### Calculated transverse speed of sound and Grüneisen parameter for crystals that contain titanium

Calculated data: transverse speed of sound and Grüneisen parameter of 19 crystals that contain titanium. Method: PBEsol. Program: Quantum ESPRESSO.

```
crystal,transverse speed of sound (km/s),Grüneisen parameter at 300 K
TiGaN2 (P4/mmm),4.713,2.03
Ti2TaB6 (R-3m),5.969,1.38
TiTaAl2 (Pmmm),3.135,1.46
HfTiN2 (P4/mmm),4.289,1.84
MgTi3B8 (P6/mmm),7.569,1.28
Ti3Pt (Pm-3n),2.632,1.81
HfTiCN (P4/mmm),4.582,1.75
Hf2TiB6 (R-3m),5.237,1.34
Zr3TiH8 (I4/mmm),2.349,1.23
HfTiH4 (P4/mmm),2.075,1.21
TiPtGe (half-Heusler),2.526,1.57
TiGa (P4/mmm),3.415,1.65
TiRu4Si3 (Im-3m),4.024,2.28
TiTa2B6 (R-3m),4.994,1.55
Ti3NbH8 (Pm-3m),1.402,1.02
TiZnIr2 (P4/mmm),2.478,2.07
TiNbMo2 (Heusler),2.328,1.71
TiO2 (P2_1/c),4.708,1.38
TiV2B6 (R-3m),7.229,1.42
```

Transverse speed of sound ranges from 1.402 km/s for Ti3NbH8 to 7.569 km/s for MgTi3B8. Sorting by transverse speed of sound does not put the Grüneisen parameter in any clear order. TiGaN2 and TiO2 have nearly the same transverse speed of sound, 4.713 km/s and 4.708 km/s. Their Grüneisen parameter differs clearly: 2.03 for TiGaN2, 1.38 for TiO2.